Calculated mean nearest-neighbour distance and density of states near the Fermi level for sheets that contain selenium

Here are mean nearest-neighbour distance and density of states near the Fermi level for 8 sheets that contain selenium. None of these are measured. They were calculated with PBE in VASP 6.6.1.

| crystal | mean nearest-neighbour distance (Å) | DOS within 0.2 eV of the Fermi level (states/eV per atom) |
|---|---|---|
| NbSn2Se5S | 2.6091 | 0.22 |
| Re2TeSeS2 | 2.4668 | 0.25 |
| Re2TeSe3 | 2.5532 | 0.29 |
| Cu3GeSe4 | 2.4624 | 0.29 |
| Ge2TeSeS2 | 2.4939 | 0.32 |
| NbSnSe2S2 | 2.5704 | 0.46 |
| HfTaTe2Se2 | 2.6986 | 0.47 |
| Fe2SbPSe6 | 2.3543 | 0.83 |

There is no clear link between density of states near the Fermi level and mean nearest-neighbour distance in these data.